# Results for crystals of space group P3m1 that contain phosphorus: density and lattice parameter a

Here the calculated density and lattice parameter a are shown for 8 crystals of space group P3m1 that contain phosphorus. The values come from r2SCAN calculations carried out in GPAW. Unlike the other columns, the mean atomic mass needs no calculation, since it is fixed by the formula alone.

\begin{tabular}{lrrr}
\hline
crystal & density (g/cm³) & a (Å) & mean atomic mass (u) \\
\hline
AlB2PN2 & 3.107 & 2.991 & 18 \\
GaBP2 & 3.698 & 3.523 & 36 \\
Al2AsP & 3.052 & 3.938 & 40 \\
Ga2AsP & 4.695 & 3.931 & 61 \\
AlIn2AsP2 & 4.401 & 4.123 & 66 \\
Al3In3Sb4P2 & 4.667 & 4.344 & 81 \\
In2AsP & 5.155 & 4.234 & 84 \\
AlTlAsP & 5.606 & 4.107 & 84 \\
\hline
\end{tabular}

The lattice parameter a ranges from 2.991 Å for AlB2PN2 to 4.344 Å for Al3In3Sb4P2. The lattice parameter a mostly follows the mean atomic mass, so that a higher mean atomic mass tends to come with a larger lattice parameter a. Al3In3Sb4P2 and AlTlAsP are one counterexample. The mean atomic mass of AlTlAsP (84 u) is higher than that of Al3In3Sb4P2 (81 u), but the lattice parameter a of AlTlAsP (4.107 Å) is smaller than that of Al3In3Sb4P2 (4.344 Å).